Table of maximum atomic spin moment and volume per atom for crystals that contain niobium

Here you find calculated maximum atomic spin moment and volume per atom for 18 crystals that contain niobium. The method is PBE+U, and the program is VASP 6.6.1.

| crystal | max. spin moment of an atom (μB) | volume per atom (Å³) |
|---|---|---|
| Ba5Nb2V2O15 (P-3m1) | 0.0 | 14.23 |
| Ca4NbVO8 (Cmmm) | 1.8 | 13.36 |
| Ba4NbV6O16 (I-43m) | 1.8 | 20.31 |
| Mg2Nb2Ni2O9 (P-3c1) | 1.8 | 11.02 |
| K2Nb4Ni2O13 (C2/m) | 1.8 | 14.20 |
| Nb2Zn2Ni2O9 (P-3c1) | 1.8 | 11.26 |
| Li2NbV3O8 (Cc) | 1.9 | 10.91 |
| Rb2Nb4V2O13 (C2/m) | 2.5 | 14.88 |
| NbCr3Cu2O8 (P6_3mc) | 3.0 | 11.10 |
| Mg2Nb2Cr2O9 (C2) | 3.7 | 11.58 |
| Mg2Nb2FeO8 (C2/c) | 3.8 | 11.67 |
| NbCdFeO5 (C2/c) | 4.2 | 13.68 |
| Ba2NbFeO6 (Fm-3m) | 4.3 | 13.75 |
| NbMnO3 (R3c) | 4.6 | 12.12 |
| Nb2MnCdO7 (Ima2) | 4.7 | 13.29 |
| Rb2EuNb2O7 (I4/mmm) | 6.6 | 15.74 |
| Ba3Eu2Nb4O15 (P-3m1) | 6.7 | 14.50 |
| GdNbO4 (C2/c) | 6.8 | 13.19 |

Plot maximum atomic spin moment against volume per atom for these crystals. The points show no clear pattern. GdNbO4 has the largest maximum atomic spin moment in the table, with 6.8 μB. Ba5Nb2V2O15 has the smallest maximum atomic spin moment, with 0.0 μB.